Calculated values (r2SCAN, VASP) of the densities of states near the Fermi level are listed for 11 crystals of space group P3m1. Before these calculations, the structures had been relaxed with PBE. The column of mean atomic mass is derived from the formula alone.

| crystal | DOS within 0.2 eV of the Fermi level (states/eV per atom) | mean atomic mass (u) |
|---|---|---|
| ZrTaNbO6 | 0.80 | 51 |
| InAgSeO | 0.43 | 79 |
| Ge3C | 0.11 | 57 |
| TaPC2 | 0.24 | 59 |
| NiIrRu | 1.15 | 117 |
| CuAuSnBi | 0.43 | 147 |
| AlIn2As2N | 0.09 | 70 |
| InAuSe2 | 0.18 | 117 |
| Cr2WMoN4 | 0.53 | 55 |
| Ga3AsN2 | 0.11 | 52 |
| Ta2Mo2CN3 | 0.29 | 76 |

In this table, density of states near the Fermi level and mean atomic mass show no clear relation. Density of states near the Fermi level: maximum 1.15 states/eV per atom (NiIrRu), minimum 0.09 states/eV per atom (AlIn2As2N).